Listed here are mean nearest-neighbour distance and surface energy for 8 films that contain oxygen. They were obtained from calculations with UPET at the PET-MAD-S 1.6+D3(BJ) level.

```
crystal        crystal structure    film  mean nearest-neighbour distance (Å)  surface energy (J/m²)
GeO2(100)                 rutile  17.7 Å                               1.8583                   1.38
InCuO2(10-10)               R-3m   5.8 Å                               1.8609                   1.66
NbNO(110)                 I4_1md   7.0 Å                               1.8788                   1.72
MgZnO2(11-20)               P3m1   8.2 Å                               1.9162                   1.57
LaNbO4(101)               I4_1/a   4.9 Å                               1.9186                   1.09
Sr2TiO4(001)              I4/mmm  12.5 Å                               2.1245                   0.94
LaSO(110)                   Cmce  10.9 Å                               2.2149                   1.16
Sr2SO(11-20)                R-3m   5.9 Å                               2.5627                   1.07
```

At the upper end of the surface energy range is NbNO(110) with 1.72 J/m². At the lower end is Sr2TiO4(001) with 0.94 J/m². Crystals with a larger mean nearest-neighbour distance tend to have a lower surface energy, though not in every case. NbNO(110) and GeO2(100) do not follow this tendency. NbNO(110) has the larger mean nearest-neighbour distance (1.8788 Å against 1.8583 Å), but its surface energy (1.72 J/m²) is higher than that of GeO2(100) (1.38 J/m²).